**Calculated density of states near the Fermi level and change in volume per atom of point defects in crystals that contain zirconium**

This section turns to 8 point defects in crystals that contain zirconium, whose density of states near the Fermi level and change in volume per atom were computed with r2SCAN as implemented in VASP 6.6.1 and are listed in the table that follows.

\begin{tabular}{lrrrr}
\hline
crystal & crystal structure & defect & DOS within 0.4 eV of the Fermi level (states/eV per atom) & change in volume (\%) \\
\hline
ScZr & P3m1 & 20\% W & 1.3 & -4.6 \\
SrZrIn6 & P4/mmm & 8.33\% Al & 0.5 & -2.1 \\
ZrAlNi & P-62m & Sc-doped, cell of 27 atoms & 0.5 & -0.1 \\
ZrTiCN & P4mm & B-doped, cell of 32 atoms & 0.2 & 0.7 \\
Zr3Hf3Pd2Si8 & Pm & 12.5\% Al & 0.4 & 0.7 \\
ZrTiN2 & P3m1 & 16.7\% C & 0.3 & 1.2 \\
ZrHfAl4C5 & R3m & P-doped, cell of 33 atoms & 0.1 & 3.6 \\
Zr2Al4C5 & R-3m & 25\% Sn & 0.1 & 5.3 \\
\hline
\end{tabular}

Broadly speaking, the density of states near the Fermi level falls as the change in volume per atom rises in this set, so that crystals with a larger change in volume per atom mostly show a lower density of states near the Fermi level. ZrTiN2 with 16.7% C runs against this tendency: its change in volume per atom of 1.2 % is larger than that of B-doped ZrTiCN (0.7 %), yet its density of states near the Fermi level, 0.3 states/eV per atom, is higher than the 0.2 states/eV per atom found for B-doped ZrTiCN.